### Gap between filled and empty levels and defect formation energy computed for point defects in crystals that contain sulfur

This table contains calculated values of the gap between filled and empty levels and defect formation energy for 12 point defects in crystals that contain sulfur. The calculations were made with PBE in VASP 6.6.1.

```
crystal     crystal structure                                                defect  gap between filled and empty levels (eV)  defect formation energy (eV)
Cd2HgSeS2                P3m1                      F interstitial, cell of 25 atoms                                     0.000                         −1.30
Mg3TeSeS                 P3m1  Mg vacancy (next to 1 Se and 3 Te), cell of 53 atoms                                     0.000                          3.18
Sn3Te2S                 P-3m1                    Te-on-S antisite, cell of 24 atoms                                     0.016                          0.35
Cd8TeSe3S4                 Pm     Te-on-Cd antisite (site 3 of 8), cell of 32 atoms                                     0.080                          2.77
SnPb5Se2S4               C2/m   S vacancy (next to 4 Pb and 2 Sn), cell of 23 atoms                                     0.096                          1.96
WS2                         –              W-on-S antisite, sheet, cell of 36 atoms                                     0.179                          5.47
Pb2SeS                   R-3m                    S-on-Se antisite, cell of 28 atoms                                     0.483                          0.07
LiPS3                    C2/m                    P-on-Li antisite, cell of 30 atoms                                     0.899                          3.58
NaS2                    I-42d             S vacancy (2-fold site), cell of 23 atoms                                     1.426                         −0.46
Mg3Cd3SeS5               P3m1      Se-on-S antisite (site 2 of 5), cell of 36 atoms                                     1.558                          0.19
Ga2SeS                      –             Se-on-S antisite, sheet, cell of 48 atoms                                     1.761                          0.09
CsLiSO4                  P6_3                      O interstitial, cell of 29 atoms                                     3.798                          1.89
```

No systematic connection between the defect formation energy and the gap between filled and empty levels can be made out from the values listed. For the 3 crystals that contain tellurium, the gap between filled and empty levels averages 0.032 eV. The remaining crystals average 1.133 eV. The energies listed are for neutral defects. Atoms are taken as exchanged with the pure elements.